For 16 point defects in crystals that contain magnesium, SIESTA calculations at the PBE+D3(BJ) level give the maximum gap near the Fermi level and maximum atomic spin moment shown below. All crystal structures had first been relaxed with PBEsol.

| crystal | crystal structure | defect | max. gap near the Fermi level (eV) | max. spin moment of an atom (μB) |
|---|---|---|---|---|
| Mg3CdO4 | Pm-3m | Mg vacancy, cell of 31 atoms | 1.77 | 0.00 |
| Mg2ZnO3 | Immm | Zn vacancy, +1.5% biaxial strain in the (001) plane, cell of 29 atoms | 3.29 | 0.18 |
| MgZnCd2O4 | Pm | Cd vacancy (site 1 of 2), cell of 31 atoms | 0.85 | 0.29 |
| MgZnO2 | P3m1 | Mg vacancy, cell of 35 atoms | 2.01 | 0.32 |
| Mg2NCl | R-3m | Mg vacancy, cell of 27 atoms | 2.49 | 0.45 |
| MgAlGaO4 | Imma | Mg vacancy, cell of 27 atoms | 3.26 | 0.46 |
| Mg6ZnCdO8 | P4/mmm | As-doped, cell of 32 atoms | 1.02 | 0.46 |
| Mg3B2O6 | Pnnm | 12.5% Hg | 3.51 | 0.46 |
| Mg3Zn5O8 | Pm | N-doped, cell of 32 atoms | 1.35 | 0.46 |
| MgGa2O4 | spinel | Mg vacancy, cell of 27 atoms | 2.78 | 0.48 |
| Mg3ZnO4 | Cmmm | Au-doped, cell of 32 atoms | 0.78 | 0.48 |
| MgCdS2 | R3m | As-doped, cell of 28 atoms | 1.48 | 0.49 |
| MgZnGe2O6 | R3 | Au-doped, cell of 40 atoms | 1.13 | 0.49 |
| MgGeN2 | P3m1 | Mg vacancy, cell of 35 atoms | 0.22 | 0.56 |
| MgSiO3 | C2/m | Mg vacancy, cell of 29 atoms | 4.09 | 0.58 |
| Mg2GeSnO6 | R3 | Sn vacancy, cell of 39 atoms | 2.39 | 0.58 |

For the 3 crystals that contain germanium, the mean maximum atomic spin moment comes to 0.54 μB. The remaining crystals give 0.39 μB. In this table, maximum atomic spin moment and maximum gap near the Fermi level show no clear relation.